Table of transverse speed of sound and effective hole mass for crystals that contain selenium

This file holds transverse speed of sound and effective hole mass for 14 crystals that contain selenium. The values come from LDA calculations run in SIESTA.

| crystal | structure | transverse speed of sound (km/s) | hole mass (mₑ) |
|---|---|---|---|
| Mg5TeSe4 | I-4m2 | 2.2 | 0.7 |
| Zn3Te2Se | I-4m2 | 2.0 | 0.2 |
| GaCuSeS | Cc | 2.5 | 0.3 |
| Cd5Se4S | R3m | 1.7 | 0.2 |
| ZnCd3Se4 | Cm | 1.7 | 0.2 |
| Mg3Te2Se | P3m1 | 1.9 | 0.4 |
| CdSe | zinc blende | 1.7 | 0.1 |
| MgPbSeS | R3m | 2.4 | 0.3 |
| Be5SeS4 | I-4m2 | 4.9 | 0.4 |
| CaMg3Se4 | Pm-3m | 3.2 | 0.3 |
| CaMgSe2 | P4/mmm | 3.1 | 0.3 |
| BeCd2Se3 | P3m1 | 1.8 | 0.2 |
| Cd3Te2Se | Imm2 | 1.6 | 0.1 |
| Cd4TeSeS2 | I-42m | 1.7 | 0.2 |

Sorting by transverse speed of sound roughly sorts by effective hole mass too. Crystals with a higher transverse speed of sound mostly have a larger effective hole mass. CaMg3Se4 is an exception. Its transverse speed of sound is higher than that of Mg5TeSe4 (3.2 km/s against 2.2 km/s). Yet its effective hole mass is smaller: 0.3 mₑ against 0.7 mₑ. Be5SeS4 has the highest transverse speed of sound in the table, 4.9 km/s. Cd3Te2Se has the lowest transverse speed of sound, 1.6 km/s. Of the crystals listed, 6 contain cadmium. On average their transverse speed of sound is 1.7 km/s. The other crystals average 2.8 km/s.